**Table of calculated distance to the site's neighbours and change in volume per atom: point defects in crystals that contain oxygen**

This memo collects calculated distance to the site's neighbours and change in volume per atom for 11 point defects in crystals that contain oxygen. The calculations were run with PET-OMat-S+D3(BJ) in UPET 0.3.1.

```
crystal    crystal structure                      defect  mean distance to neighbours (Å)  change in volume (%)
ScTaO4                  P2/c  Si-doped, cell of 24 atoms                            2.279                  4.28
KAgO2                   Cmcm                      25% Sr                            2.565                 -2.30
MgZnSiO4                Imma  Ga-doped, cell of 28 atoms                            1.869                  2.62
CaMgC2O6                 R-3  Ga-doped, cell of 40 atoms                            1.772                  3.39
NbInO4                  P2/c  Si-doped, cell of 24 atoms                            1.870                 -5.87
Sc3InO6                   Cm                    16.7% Zn                            2.197                 -0.32
LiO                 P6_3/mmc                    2.78% As                            1.804                  3.63
YIO                   P4/nmm  Te-doped, cell of 24 atoms                            3.765                  2.13
Li2TaNbO6                R-3  Ti-doped, cell of 40 atoms                            1.976                 -1.05
SiGeO4                    Cm                     16.7% B                            1.477                 -4.16
ZrO2                  P2_1/c  Cd-doped, cell of 24 atoms                            2.301                  1.94
```

Knowing the change in volume per atom of a crystal in this table says little about its distance to the site's neighbours. The largest distance to the site's neighbours in the table belongs to Te-doped YIO (3.765 Å), and the smallest belongs to SiGeO4 with 16.7% B (1.477 Å).